### Crystals of space group Cm that contain sulfur: band gap and mean nearest-neighbour distance

Here we collect the band gap and mean nearest-neighbour distance of 10 crystals of space group Cm that contain sulfur. Every value was calculated with rev-vdW-DF2, using VASP.

<table>
<tr><th>crystal</th><th>band gap (eV)</th><th>mean nearest-neighbour distance (Å)</th></tr>
<tr><td>ZrSnS4</td><td>0.000</td><td>2.5660</td></tr>
<tr><td>ZrHf2Te3Se2S</td><td>0.000</td><td>2.6840</td></tr>
<tr><td>NbW3S8</td><td>0.000</td><td>2.4207</td></tr>
<tr><td>Nb2W2Te7S</td><td>0.000</td><td>2.6752</td></tr>
<tr><td>Sb3AsSeS2</td><td>0.000</td><td>2.4434</td></tr>
<tr><td>Bi3SbTe2Se2S2</td><td>0.162</td><td>2.8755</td></tr>
<tr><td>Bi5SbTe4S5</td><td>0.283</td><td>2.8560</td></tr>
<tr><td>W4Te7S</td><td>0.645</td><td>2.6561</td></tr>
<tr><td>MgPbS2</td><td>0.919</td><td>2.5479</td></tr>
<tr><td>Al6Se5S</td><td>1.194</td><td>2.4305</td></tr>
</table>

Knowing the mean nearest-neighbour distance of a crystal here tells you little about its band gap. Sb3AsSeS2 and Al6Se5S are almost twins in mean nearest-neighbour distance (2.4434 Å and 2.4305 Å) but not in band gap, where they reach 0.000 eV and 1.194 eV.